### Point defects in crystals that contain niobium compared by change in volume per atom, density of states near the Fermi level and distance to the site's neighbours

The rows hold 9 point defects in crystals that contain niobium. Their change in volume per atom, density of states near the Fermi level and distance to the site's neighbours are calculated values, obtained with r2SCAN in the unnamed plane-wave code.

```
crystal     crystal structure                      defect  change in volume (%)  DOS within 0.4 eV of the Fermi level (states/eV per atom)  mean distance to neighbours (Å)
NbS                   WC type                     3.7% Se                  0.52                                                      0.587                           2.5947
Nb3Mo13                 Pm-3m  Ti-doped, cell of 32 atoms                  0.14                                                      0.513                           2.7636
NbAs2                  I4/mmm                      20% Ti                 -0.54                                                      0.461                           2.7915
Ti3Nb2CN4                  Cm                    16.7% Ta                 -0.07                                                      0.387                           2.1749
TiNb3N4                 P-6m2  Hf-doped, cell of 32 atoms                  1.26                                                      0.333                           2.2213
YNbBe2SiGe               P3m1                    11.1% Sb                  1.25                                                      0.237                           2.3201
NbSi6C7                   R3m                     4.17% P                 -0.29                                                      0.150                           1.8305
TaNb2N3                 P-6m2                     8.33% O                  0.13                                                      0.097                           2.2516
TaNbN2                    P-6   C-doped, cell of 36 atoms                  0.28                                                      0.094                           2.1450
```

The highest density of states near the Fermi level belongs to NbS with 3.7% Se (0.587 states/eV per atom), and the lowest density of states near the Fermi level to C-doped TaNbN2 (0.094 states/eV per atom). Distance to the site's neighbours and density of states near the Fermi level go together, as a rule. A larger distance to the site's neighbours mostly comes with a higher density of states near the Fermi level. One exception is NbAs2 with 20% Ti. Its distance to the site's neighbours is larger than that of NbS with 3.7% Se, 2.7915 Å against 2.5947 Å. Yet its density of states near the Fermi level is lower, 0.461 states/eV per atom against 0.587 states/eV per atom. Compare Hf-doped TiNb3N4 (distance to the site's neighbours 2.2213 Å, density of states near the Fermi level 0.333 states/eV per atom) with TaNb2N3 with 8.33% O (distance to the site's neighbours 2.2516 Å, density of states near the Fermi level 0.097 states/eV per atom). The distance to the site's neighbours is nearly equal, the density of states near the Fermi level is not.